Using MACE-MPA-0 in MACE, mean nearest-neighbour distance and density were calculated for 10 crystals of three elements, and the table gives the results.

```
crystal	structure	mean nearest-neighbour distance (Å)	density (g/cm³)
GdTaO4	P2/c	1.998	8.6
HfTi2O6	P-3m1	2.069	6.9
V4MoN5	R-3m	2.046	6.9
Na2Hf2O5	P4/mmm	2.174	6.2
Sr2SnO4	Cmce	2.181	5.5
GaBAs2	P-4m2	2.237	5.2
NbAlO4	Pbcn	1.905	4.9
NbAgS3	R3	2.396	4.7
Zn4TeS3	P3m1	2.384	4.5
Al5As2P3	Imm2	2.397	2.9
```

A tendency is clear: where the density is higher, the mean nearest-neighbour distance is mostly smaller. HfTi2O6 runs against this: its density is higher than that of NbAlO4 (6.9 g/cm³ against 4.9 g/cm³), yet its mean nearest-neighbour distance, 2.069 Å, is larger than the 1.905 Å of NbAlO4. At the top of the range, GdTaO4 reaches a density of 8.6 g/cm³. At the bottom stands Al5As2P3 with 2.9 g/cm³.